**Table of elastic constant C12, shear modulus and transverse speed of sound for crystals of space group P-3m1**

This section records the elastic constant C12, shear modulus and transverse speed of sound calculated for 13 crystals of space group P-3m1. All values came from PET-MAD-S 1.6 calculations carried out in UPET.

| crystal | C12 (GPa) | shear modulus (GPa) | transverse speed of sound (km/s) |
|---|---|---|---|
| KAgI2 | 16.23 | 7.1 | 1.2 |
| K2AgBr3 | 19.54 | 7.5 | 1.4 |
| Ag2AuSb | 80.90 | 9.2 | 0.9 |
| Rb4TiPtF12 | 20.08 | 16.2 | 1.9 |
| Ag3Bi2PSe6 | 44.52 | 21.6 | 1.7 |
| Sn3SeS2 | 30.31 | 27.2 | 2.2 |
| BaCd2P2 | 28.74 | 31.4 | 2.4 |
| InAuPd2 | 99.58 | 34.3 | 1.6 |
| LiLaCu2P2 | 46.11 | 45.9 | 2.8 |
| SiGe | 49.77 | 49.9 | 3.6 |
| AlCu2Pt | 111.08 | 66.2 | 2.5 |
| TiAlWC | 63.42 | 113.1 | 3.7 |
| Sc2AlN3 | 111.76 | 163.8 | 6.2 |

Of the crystals in the table, Sc2AlN3 had the highest elastic constant C12, at 111.76 GPa, and KAgI2 the lowest, at 16.23 GPa. The table showed a tendency for the elastic constant C12 to be higher in crystals where the shear modulus was higher. This tendency did not hold for BaCd2P2 and Ag2AuSb. Although BaCd2P2 had the higher shear modulus (31.4 GPa against 9.2 GPa), its elastic constant C12 of 28.74 GPa was lower than the 80.90 GPa of Ag2AuSb. A further exception was SiGe: its shear modulus of 49.9 GPa was higher than that of InAuPd2 (34.3 GPa), yet its elastic constant C12 (49.77 GPa) was lower than the 99.58 GPa found for InAuPd2. For the 3 crystals in the table that contain aluminium, the elastic constant C12 averaged 95.42 GPa. The remaining crystals averaged 43.58 GPa.